Volume per atom, maximum atomic spin moment and degree of spin polarisation near the Fermi level of crystals that contain manganese: calculated values

For 8 crystals that contain manganese, the volume per atom, maximum atomic spin moment and degree of spin polarisation near the Fermi level were computed at the PBEsol level with Quantum ESPRESSO 7.5. The values are given in the table.

| crystal | structure | volume per atom (Å³) | max. spin moment of an atom (μB) | degree of spin polarisation (%) |
|---|---|---|---|---|
| Mn3Ni3AsP2 | P-6 | 11.42 | 2.27 | 59 |
| Mn6AlAuC2 | P4/mmm | 11.12 | 2.60 | 6 |
| MnFeTe2 | P-3m1 | 18.93 | 3.43 | 20 |
| Mn3Fe4Co | C2/m | 10.84 | 2.38 | 46 |
| MnFePd6 | Fm-3m | 14.21 | 3.81 | 16 |
| MnCoSb4 | P2/m | 20.25 | 2.09 | 36 |
| MnCr3Si4 | R3 | 11.65 | 1.00 | 9 |
| Mn2Ni4AuSi | R-3m | 11.86 | 3.20 | 27 |

The extremes of the volume per atom were 20.25 Å³ for MnCoSb4 and 10.84 Å³ for Mn3Fe4Co. The maximum atomic spin moment and the volume per atom did not follow each other in any evident way.